# Films that contain tellurium: electron affinity, ionisation energy and band gap

Here are 17 films that contain tellurium, with their electron affinity, ionisation energy and band gap as calculated with PW91 using VASP. These values rest on structures that had already been relaxed with a different method, PBEsol.

| crystal | crystal structure | film | electron affinity (eV) | ionisation energy (eV) | band gap (eV) |
|---|---|---|---|---|---|
| Zn2HgTe2Se(11-20) | P3m1 | 8.6 Å | 3.939 | 5.232 | 1.293 |
| Hg3Te2Se(11-20) | P3m1 | 9.0 Å | 4.428 | 5.021 | 0.594 |
| ZnCdTe2(110) | I-42d | 6.7 Å | 3.627 | 5.264 | 1.638 |
| ZnTe(110) | zinc blende | 10.7 Å | 3.397 | 5.169 | 1.772 |
| Sc2GeTe2Se2(010) | Imm2 | 8.5 Å | 4.196 | 4.756 | 0.560 |
| SrTe(110) | rock salt | 4.7 Å | 2.370 | 4.661 | 2.291 |
| HgZnTe2(11-20) | R3m | 8.9 Å | 3.964 | 5.093 | 1.129 |
| Ge2SnTe2Se(010) | Cm | 8.3 Å | 4.070 | 4.688 | 0.618 |
| CdHgTeS(11-20) | P3m1 | 4.4 Å | 3.578 | 5.550 | 1.972 |
| MgZnTe2(11-20) | R3m | 8.8 Å | 3.423 | 5.563 | 2.139 |
| Sn2TeS(11-20) | R-3m | 8.5 Å | 3.857 | 4.521 | 0.664 |
| Pb3TeSeS(11-20) | P3m1 | 4.3 Å | 3.301 | 4.819 | 1.518 |
| AgInTe2(11-20) | R3m | 6.9 Å | 4.649 | 5.046 | 0.397 |
| Ge2Sb2Te5(010) | Cm | 12.0 Å | 4.121 | 4.541 | 0.420 |
| SnPb4TeSe4(11-20) | R3m | 4.3 Å | 3.367 | 4.649 | 1.281 |
| SnPbTeS(11-20) | R3m | 6.5 Å | 4.018 | 4.387 | 0.369 |
| Lu2Tl5Bi3Te10(11-20) | – | 11 Å, Lu at the surface | 4.013 | 4.474 | 0.462 |

As a rule, the electron affinity falls as the band gap rises in this table. The tendency has exceptions, among them Hg3Te2Se(11-20) and SnPbTeS(11-20). Although the band gap of Hg3Te2Se(11-20) is larger, at 0.594 eV against 0.369 eV, its electron affinity is larger: 4.428 eV against 4.018 eV.